Listed here are 12 films with (100) faces together with their maximum atomic spin moment and work function, each calculated with PBEsol in VASP 6.6.1.

| crystal | crystal structure | film | max. spin moment of an atom (μB) | work function (eV) |
|---|---|---|---|---|
| NaMnP(100) | P4/nmm | 7.4 Å | 2.71 | 3.3 |
| CaFe2P2(100) | I4/mmm | 3.8 Å | 1.77 | 3.8 |
| TiAu2(100) | I4/mmm | 5.1 Å | 0.81 | 4.3 |
| MnFe5(100) | C2/m | 10.2 Å | 2.51 | 4.4 |
| Fe2SbAs3(100) | – | 10 Å, Sb at the surface | 1.20 | 4.4 |
| CoPd(100) | – | 8 Å, Pd at the surface | 2.05 | 4.6 |
| FeCoTe2(100) | Imm2 | 5.9 Å | 2.01 | 4.6 |
| CoIr2(100) | Immm | 4.0 Å | 1.71 | 4.9 |
| FeCo2Ni3(100) | C2/m | 4.0 Å | 2.83 | 5.0 |
| HfVO4(100) | P2_1 | 14.4 Å | 1.29 | 5.2 |
| VO2(100) | rutile | 4.6 Å | 1.02 | 5.4 |
| NbFeO4(100) | Cmmm | 6.5 Å | 3.49 | 5.9 |

The maximum atomic spin moment and the work function do not appear to be related in any clear way here. The work function ranges from 3.3 eV for NaMnP(100) to 5.9 eV for NbFeO4(100).